Listed here are 15 crystals that contain zinc with their Young's modulus, minimum optical phonon frequency, effective electron mass and band gap, each obtained from a PBEsol calculation in GPAW 26.7.0.

\begin{tabular}{lrrrrr}
\hline
crystal & structure & Young's modulus (GPa) & min. optical phonon at Γ (cm⁻¹) & electron mass (mₑ) & band gap (eV) \\
\hline
ZnCdSe2 & R3m & 55 & 41.1 & 0.07 & 0.634 \\
Zn5Te4Se & I-4 & 65 & 63.8 & 0.08 & 1.190 \\
MgZnSe2 & P6\_3mc & 53 & 33.6 & 0.13 & 1.568 \\
MgZnSe2 & P3m1 & 51 & 50.6 & 0.13 & 1.577 \\
Zn3TeS2 & I-4m2 & 78 & 59.9 & 0.13 & 1.139 \\
CdZnS2 & R3m & 64 & 52.8 & 0.14 & 1.260 \\
MgZn2SeS2 & P3m1 & 65 & 51.0 & 0.16 & 1.729 \\
MgZn2SeS2 & I-4m2 & 68 & 70.5 & 0.17 & 1.935 \\
Zn2PI & P3m1 & 39 & 44.6 & 0.18 & 0.747 \\
CaZn3O4 & P3m1 & 52 & 47.6 & 0.22 & 1.026 \\
ZnHg2Te3 & C2 & 44 & 26.5 & 0.23 & 0.316 \\
MgZnO2 & R3m & 114 & 115.3 & 0.24 & 1.608 \\
Zn3PbSe2S2 & Cmm2 & 36 & 32.4 & 0.27 & 0.678 \\
ZnBeS2 & P6\_3mc & 114 & 63.8 & 0.40 & 2.712 \\
MgZnHF3 & Cmcm & 100 & 83.6 & 0.92 & 4.849 \\
\hline
\end{tabular}

Crystals with a higher Young's modulus mostly have a higher minimum optical phonon frequency as well, though not in every case. Against this trend, ZnCdSe2 has a higher Young's modulus than MgZnSe2 (P3m1) (55 GPa and 51 GPa), but its minimum optical phonon frequency of 41.1 cm⁻¹ is lower than the 50.6 cm⁻¹ of MgZnSe2 (P3m1).